## Longitudinal speed of sound and volume per atom of crystals that contain magnesium

This table reports calculated longitudinal speed of sound and volume per atom for 10 crystals that contain magnesium. The calculations used PET-OMAD-S in UPET.

```
crystal              longitudinal speed of sound (km/s)  volume per atom (Å³)
MgHg2S3 (Pmn2_1)                                   3.61                  24.3
Li4Mg3ZnAs4 (P-43m)                                5.20                  18.8
MgCd7Si4 (P-43m)                                   3.81                  21.4
Mg2SiSnN4 (Pc)                                     7.62                  12.2
Mg4TeSe3 (P-43m)                                   4.06                  27.8
Mg6BiAs3 (Cm)                                      4.09                  22.8
Mg5TeSeS3 (Cm)                                     5.81                  19.7
Li2Mg2BiAs (P-4m2)                                 4.16                  22.4
MgZnCdS3 (P3m1)                                    4.88                  22.1
Mg2Cd (Cmcm)                                       3.92                  20.9
```

A larger volume per atom generally goes with a lower longitudinal speed of sound in this set. Mg6BiAs3 and MgCd7Si4 run counter to this trend. The volume per atom is 22.8 Å³ for Mg6BiAs3 and 21.4 Å³ for MgCd7Si4, whereas the longitudinal speed of sound is 4.09 km/s and 3.81 km/s, so that the longitudinal speed of sound of Mg6BiAs3 is higher despite its larger volume per atom. Another exception is found in Li2Mg2BiAs relative to Mg2Cd: the volume per atom is larger for Li2Mg2BiAs (22.4 Å³ versus 20.9 Å³), whereas the longitudinal speed of sound is higher for Li2Mg2BiAs (4.16 km/s versus 3.92 km/s). Among the entries, the highest longitudinal speed of sound belongs to Mg2SiSnN4, at 7.62 km/s, and the lowest to MgHg2S3, at 3.61 km/s.